Using PBEsol in VASP, we calculated the band gap and effective electron mass of 6 crystals of four elements, and the results are collected in the table below. The mean atomic mass is given by the formula of each crystal, not by the calculations.

| crystal | structure | mean atomic mass (u) | band gap (eV) | electron mass (mₑ) |
|---|---|---|---|---|
| SiGePbN4 | I2_12_12_1 | 51.99 | 0.536 | 0.161 |
| Ge2PbTe2Se | P3m1 | 114.44 | 0.469 | 0.184 |
| ScGaInN3 | Pm | 45.25 | 1.028 | 0.206 |
| NiSnBi2O6 | R3 | 69.14 | 0.822 | 1.147 |
| ZrHf2SnO8 | C2/m | 57.91 | 2.425 | 1.248 |
| LaVN2F2 | Imma | 42.64 | 1.353 | 1.738 |

For band gap, ZrHf2SnO8 sits at the upper end of the table with 2.425 eV and Ge2PbTe2Se at the lower end with 0.469 eV. Where the effective electron mass is larger, the band gap is usually larger as well. The comparison of Ge2PbTe2Se with SiGePbN4 goes against the trend. With 0.184 mₑ to 0.161 mₑ, Ge2PbTe2Se has the larger effective electron mass, but with 0.469 eV to 0.536 eV, its band gap is the smaller of the two.